This table brings together 10 crystals of space group P3m1 and their density, minimum direct gap and lattice parameter c. The numbers come from AM05 calculations run in ABINIT 10.8.3. The mean atomic mass is included for reference and follows from the formula alone.

```
crystal	mean atomic mass (u)	density (g/cm³)	minimum direct gap (eV)	c (Å)
InBSbP	70	5.4	0.5	6.60
GaBSbP	58	5.1	0.9	6.27
AlInBN3	32	5.1	1.1	7.72
AlBSbP	48	4.1	1.1	6.34
HfSiC2	58	7.4	1.3	5.31
Mg2TeSe	64	3.5	1.8	7.13
YAlBN3	28	4.2	2.2	7.88
ScAlBN3	21	3.4	2.7	7.59
GaAlN2	31	4.7	2.8	5.10
AlGaBN3	25	4.5	3.4	7.30
```

Of all the crystals in the table, AlGaBN3 has the largest minimum direct gap at 3.4 eV, while InBSbP has the smallest minimum direct gap at 0.5 eV. On the whole, crystals with a higher mean atomic mass have a smaller minimum direct gap, though not every pair follows this. Mg2TeSe goes against this: its mean atomic mass is higher than that of AlInBN3 (64 u against 32 u), yet its minimum direct gap is larger (1.8 eV against 1.1 eV).